Table: elastic constant C12, Young's modulus, minimum optical phonon frequency and volume per atom for crystals of four elements

The table below gives the elastic constant C12, Young's modulus, minimum optical phonon frequency and volume per atom of 17 crystals of four elements, all calculated with PET-MAD-S 1.6+D3(BJ) in UPET 0.3.1.

| crystal | structure | C12 (GPa) | Young's modulus (GPa) | min. optical phonon at Γ (cm⁻¹) | volume per atom (Å³) |
|---|---|---|---|---|---|
| KGaTeS | R3m | 16.9 | 40 | 71.34 | 33.747 |
| ScBiTe2Se | R3m | 19.4 | 61 | 37.26 | 29.570 |
| Ga2In2TeSe3 | P3m1 | 21.9 | 42 | 18.17 | 28.350 |
| BiAsTe2Se | R3m | 22.0 | 48 | 41.79 | 29.561 |
| GaTlGe2Te2 | R3m | 22.8 | 44 | 30.69 | 29.611 |
| Bi2TeSeS | R3m | 24.0 | 54 | 38.19 | 29.442 |
| GaInSeS | P-6m2 | 28.3 | 46 | 22.02 | 25.079 |
| Al3GaBiAs3 | R3m | 39.2 | 87 | 39.33 | 24.630 |
| CaAlBiO | P6_3mc | 40.0 | 84 | 46.43 | 21.965 |
| AlGaSbP | R3m | 41.0 | 91 | 72.39 | 24.109 |
| HfGeSeS3 | P3m1 | 42.1 | 51 | 23.04 | 21.759 |
| AlGaAg2S4 | I-4 | 59.3 | 53 | 39.21 | 21.015 |
| Al2InP2N | P3m1 | 68.2 | 103 | 70.82 | 18.372 |
| YScInN3 | I4mm | 75.9 | 287 | 122.75 | 12.817 |
| LiTiAlPd | F-43m | 94.5 | 165 | 208.02 | 14.139 |
| YSc3Al4N8 | R-3m | 113.3 | 388 | 165.28 | 10.056 |
| TiSi4GeN8 | F-43m | 185.3 | 440 | 267.37 | 8.860 |

As a tendency, a higher elastic constant C12 goes with a smaller volume per atom. Not every pair follows the tendency. GaTlGe2Te2 has a higher elastic constant C12 than Ga2In2TeSe3 (22.8 GPa against 21.9 GPa), yet its volume per atom of 29.611 Å³ is larger than the 28.350 Å³ of Ga2In2TeSe3. Of the crystals, 4 contain nitrogen. Their mean elastic constant C12 is 110.7 GPa, that of the others 36.3 GPa.